We calculated the defect formation energy and maximum shift of a host atom of 17 point defects in crystals that contain arsenic with PBE, running the calculations in VASP. The table gathers the results.

```
crystal      crystal structure                                                                      defect  defect formation energy (eV)  max. shift of a host atom (Å)
Ga2In4SbAs5               P3m1                          Sb-on-Ga antisite (next to 4 As), cell of 36 atoms                          1.37                           0.29
AlGa3Sb2As2               Pmm2                        As vacancy (next to 2 Al and 2 Ga), cell of 31 atoms                          3.03                           0.63
Ga4As3P                  I-42m                           Ga-on-As antisite (site 1 of 2), cell of 32 atoms                          1.79                           0.06
AlIn3As4                   R3m                                  In vacancy (site 2 of 3), cell of 31 atoms                          3.10                           0.37
SrMg2As2                 P-3m1   Sr interstitial, −3% biaxial strain in the (0001) plane, cell of 31 atoms                          3.23                           0.27
Al3AsP2                     Cm                                           Al interstitial, cell of 25 atoms                          3.50                           0.17
Hg2AsI                     R3m                                          Hg-on-I antisite, cell of 28 atoms                          1.73                           0.26
GaInAsP                    R3m                                         As-on-In antisite, cell of 28 atoms                          1.68                           0.08
SrNi2As2                I4/mmm  As interstitial, +1.2% biaxial strain in the (001) plane, cell of 26 atoms                          2.43                           1.13
Sb2As2Te5Se                 Cm                                           As interstitial, cell of 31 atoms                          1.27                           1.35
Al3As2P                   Imm2                                          As-on-P antisite, cell of 30 atoms                          0.29                           0.07
NaMgAs                  P4/nmm  As interstitial, −2.4% biaxial strain in the (001) plane, cell of 25 atoms                          1.97                           0.94
GaInAs2                   P3m1                           As-on-In antisite (site 2 of 2), cell of 32 atoms                          1.30                           0.04
InMo6As                   Pm-3                                                As vacancy, cell of 31 atoms                          2.91                           0.07
Cu6As2P3Br3                 R3                                  As vacancy (site 1 of 2), cell of 27 atoms                          0.15                           1.74
Al4SbAs2P                   Pm                                           As interstitial, cell of 33 atoms                          2.54                           0.85
Ga4AsP3                   Amm2                            Ga-on-P antisite (site 1 of 2), cell of 32 atoms                          2.27                           0.09
```

Knowing the maximum shift of a host atom of a crystal in this table tells you little about its defect formation energy. Start by finding the ends of the range. The Al interstitial in Al3AsP2 has the highest defect formation energy in the table, 3.50 eV, and the As vacancy in Cu6As2P3Br3 has the lowest defect formation energy, 0.15 eV.

We treat the defects as neutral, and their energies are given for atoms exchanged with the pure elements.